### Net spin moment per atom, formation energy and volume per atom of crystals that contain tantalum from calculation

Calculations with VASP 6.6.1 at the PBE level yielded the net spin moment per atom, formation energy and volume per atom reported below for 13 crystals that contain tantalum. The mean atomic mass given in the table follows from the composition alone and does not depend on the calculations.

```
crystal              mean atomic mass (u)  net moment per atom (μB)  formation energy (eV/atom)  volume per atom (Å³)
Ta2VRu3B3 (Pmma)                    83.16                      0.01                      -0.549                  11.8
Ca2TaFeO6 (P4/mmm)                  41.29                      0.35                      -2.535                  12.3
Ta4CrSiGe2 (I4/mcm)                118.64                      0.00                      -0.394                  15.7
Ta3Fe3S8 (R-3m)                     69.06                      0.57                      -0.620                  17.8
Zr6TaNi6B8 (P6/m)                   55.57                      0.00                      -0.658                  11.9
TaFeGe2O6 (Fm-3m)                   47.80                      0.10                      -1.432                  11.5
TaMnP2 (P-3m1)                      74.46                      0.50                      -0.692                  14.4
ScTa2FeO8 (Imm2)                    49.22                      0.42                      -2.649                  11.8
Ta3Co2RuSi3 (Pmma)                  94.00                      0.13                      -0.458                  14.1
TaV3O8 (Pmmm)                       38.48                      0.33                      -2.458                  10.7
Ta9Mn2Os4 (Cmm2)                   166.62                      0.00                      -0.236                  16.3
Ta5NiSb9 (P4/n)                    137.29                      0.00                      -0.014                  21.2
Ta7Fe6B2C6 (P6/m)                   80.73                      0.20                      -0.084                  11.2
```

Of all entries, Ta5NiSb9 shows the highest formation energy, -0.014 eV/atom, and ScTa2FeO8 the lowest, -2.649 eV/atom. A higher formation energy is mostly found in crystals whose mean atomic mass is also higher.

Not all pairs follow the trend. For Ta4CrSiGe2, the mean atomic mass is higher than for Ta7Fe6B2C6 (118.64 u against 80.73 u), while the formation energy of Ta4CrSiGe2 (-0.394 eV/atom) is lower than that of Ta7Fe6B2C6 (-0.084 eV/atom). For the 4 crystals that contain oxygen, the mean formation energy amounts to -2.268 eV/atom, whereas the other crystals have a mean of -0.412 eV/atom.